Calculated ionisation energy and mean nearest-neighbour distance for sheets that contain selenium

VASP 6.6.1 calculations with r2SCAN+D3(BJ) gave the ionisation energy and mean nearest-neighbour distance of the 10 sheets that contain selenium set out in the table.

| crystal | form | ionisation energy (eV) | mean nearest-neighbour distance (Å) |
|---|---|---|---|
| GeSnSe4 | 2 layers | 6.05 | 2.599 |
| HfSe2 | single layer | 5.90 | 2.666 |
| GeSe2 | 4 layers | 5.86 | 2.553 |
| Bi2TeSe2 | 2 layers | 5.83 | 2.940 |
| Hf2TiSe6 | single layer | 5.69 | 2.608 |
| Bi2Sb4Te3Se6 | single layer | 5.61 | 2.862 |
| WMo2Se6 | single layer | 5.47 | 2.527 |
| Sb2TeSe2 | parallel, Se over Te | 5.36 | 2.871 |
| Mg2Al2Se5 | single layer | 5.14 | 2.452 |
| Sb2Te2Se | 2 layers | 4.95 | 2.949 |

In this table there is no clear relation between mean nearest-neighbour distance and ionisation energy. For mean nearest-neighbour distance, the extremes are Sb2Te2Se at 2.949 Å and Mg2Al2Se5 at 2.452 Å, the former being the largest and the latter the smallest in the set.